## The band gaps of some crystals of space group Pmm2 that contain oxygen

We calculated the band gaps of 11 crystals of space group Pmm2 that contain oxygen with PBE0. The calculations were run in VASP. The results are in the table. Before these calculations, the structures had been relaxed with a different method, PBEsol. The mean atomic mass is not a calculated result. It follows from the formula.

```json
[
  {"crystal": "BaCaHf2O6", "mean atomic mass (u)": 63.04, "band gap (eV)": 6.1},
  {"crystal": "Ba4ZrTi2SnO12", "mean atomic mass (u)": 52.35, "band gap (eV)": 5.0},
  {"crystal": "TiSnPb2O6", "mean atomic mass (u)": 67.70, "band gap (eV)": 4.1},
  {"crystal": "SrTi2PbO6", "mean atomic mass (u)": 48.65, "band gap (eV)": 4.1},
  {"crystal": "KLaTi2O6", "mean atomic mass (u)": 36.97, "band gap (eV)": 4.1},
  {"crystal": "Ba2TaBiO6", "mean atomic mass (u)": 76.06, "band gap (eV)": 3.6},
  {"crystal": "TiPbBi2O6", "mean atomic mass (u)": 76.90, "band gap (eV)": 3.1},
  {"crystal": "Sc2SnPbO6", "mean atomic mass (u)": 51.18, "band gap (eV)": 2.7},
  {"crystal": "ZrPbBi2O6", "mean atomic mass (u)": 81.24, "band gap (eV)": 2.6},
  {"crystal": "HfPbBi2O6", "mean atomic mass (u)": 89.96, "band gap (eV)": 2.5},
  {"crystal": "SnPbBi2O6", "mean atomic mass (u)": 83.99, "band gap (eV)": 2.5}
]
```

In most cases, a higher mean atomic mass goes with a smaller band gap. There may be exceptions. BaCaHf2O6 does not fit the trend when compared with SrTi2PbO6. It has the higher mean atomic mass of the two (63.04 u and 48.65 u). However, its band gap is larger (6.1 eV and 4.1 eV).